# Table of Young's modulus, elastic constant C13 and formation energy for crystals that contain niobium

Using UPET and PET-OMAD-S, the Young's modulus, elastic constant C13 and formation energy were calculated for 10 crystals that contain niobium, as listed in the table below.

| crystal | Young's modulus (GPa) | C13 (GPa) | formation energy (eV/atom) |
|---|---|---|---|
| Nb2Ge3C5 (R3m) | 205.98 | 111.0 | 0.393 |
| TiNb2Al (P4/mmm) | 65.22 | 107.0 | −0.083 |
| NbAl5 (R-3c) | 192.61 | 62.7 | −0.242 |
| TaNb4C5 (P-6m2) | 300.50 | 158.2 | −0.254 |
| NbWC (P3m1) | 258.16 | 178.6 | −0.326 |
| TiNbC (R3m) | 140.57 | 113.0 | −0.637 |
| Ta2NbC3 (I4/mmm) | 389.47 | 141.0 | −0.672 |
| TaNb5N6 (P-62m) | 435.95 | 181.9 | −1.332 |
| Hf2Nb3N5 (R-3m) | 382.11 | 217.3 | −1.480 |
| Ti3Nb2N5 (R-3m) | 380.62 | 218.2 | −1.652 |

The elastic constant C13 mostly rises along with the Young's modulus. It does not hold for Ta2NbC3 and NbWC. Here the crystal with the higher Young's modulus, Ta2NbC3 (389.47 GPa against 258.16 GPa), is also the one whose elastic constant C13 is lower (141.0 GPa against 178.6 GPa). Likewise, TaNb5N6 does not follow the pattern relative to Ti3Nb2N5. Its Young's modulus is higher (435.95 GPa, compared with 380.62 GPa for Ti3Nb2N5), and yet its elastic constant C13 of 181.9 GPa is lower than the value of 218.2 GPa for Ti3Nb2N5. Looking at the Young's modulus, TiNb2Al is at the low end of the table with 65.22 GPa and TaNb5N6 at the high end with 435.95 GPa. Take Ta2NbC3 and Hf2Nb3N5: their Young's modulus hardly differs (389.47 GPa versus 382.11 GPa), yet their elastic constant C13 is 141.0 GPa and 217.3 GPa.